Crystals that contain sulfur: minimum direct gaps

This table gives calculated values of minimum direct gaps for 10 crystals that contain sulfur. The calculations were done with LDA in FLEUR. The crystal structures used here had already been relaxed with r2SCAN+rVV10, which is a different method. The mean atomic mass is fixed by the formula alone, so it does not depend on the calculations.

<table>
<tr><th>crystal</th><th>structure</th><th>mean atomic mass (u)</th><th>minimum direct gap (eV)</th></tr>
<tr><td>AlS</td><td>R-3m</td><td>30</td><td>2.37</td></tr>
<tr><td>Ge2Sb2S5</td><td>P-3m1</td><td>61</td><td>0.40</td></tr>
<tr><td>Mo2TeS3</td><td>P3m1</td><td>69</td><td>0.90</td></tr>
<tr><td>Ge4Se3S</td><td>Pm</td><td>70</td><td>0.87</td></tr>
<tr><td>MgPbS2</td><td>P3m1</td><td>74</td><td>1.50</td></tr>
<tr><td>HfPtS4</td><td>P-3m1</td><td>84</td><td>1.20</td></tr>
<tr><td>PtS2</td><td>CdI2 type</td><td>86</td><td>0.73</td></tr>
<tr><td>GeSb4Te6S</td><td>P-3m1</td><td>113</td><td>0.23</td></tr>
<tr><td>PbS</td><td>rock salt</td><td>120</td><td>0.25</td></tr>
<tr><td>Pb4Se3S</td><td>Pmm2</td><td>137</td><td>0.21</td></tr>
</table>

The minimum direct gap ranges from 0.21 eV for Pb4Se3S up to 2.37 eV for AlS. Broadly speaking, where the minimum direct gap is larger, the mean atomic mass is lower. Compared with Ge2Sb2S5, HfPtS4 has the larger minimum direct gap (1.20 eV against 0.40 eV), yet its mean atomic mass of 84 u is higher than the 61 u of Ge2Sb2S5. MgPbS2 and Mo2TeS3 form another exception: MgPbS2 has the larger minimum direct gap (1.50 eV against 0.90 eV), yet its mean atomic mass of 74 u is higher than that of Mo2TeS3, which is 69 u.